With PBE in the unnamed code, the band gap and density were calculated for 12 crystals of space group C2/m that contain oxygen, and the table collects the results. The mean atomic mass is not a result of the calculations but follows from the formula.

```
crystal   mean atomic mass (u)  band gap (eV)  density (g/cm³)
Na3AlO3                   20.6           2.52            2.380
ZnO5                      24.2           0.00            2.813
Nb2O5                     38.0           2.35            4.394
Zr2TiO6                   36.3           2.38            4.645
FeO                       35.9           2.09            5.464
SiGe3O8                   31.2           1.91            5.566
TiSn2O6                   42.4           1.89            5.606
HfSi3O2                   49.1           0.00            5.722
TaAl2O5                   39.4           0.37            5.843
Cd3Hg2O5                  81.8           0.00            8.331
RuWO4                     58.2           0.00            8.698
Hf2B2O                    78.9           0.00           10.410
```

Crystals with a higher density tend to have a smaller band gap. The tendency does not hold for SiGe3O8 and ZnO5: the density of SiGe3O8 is higher (5.566 g/cm³ against 2.813 g/cm³), but its band gap, 1.91 eV, is larger than that of ZnO5, 0.00 eV. Band gaps calculated with PBE are usually smaller than measured ones. The slightly larger volumes usual for PBE lead to densities slightly below measured ones.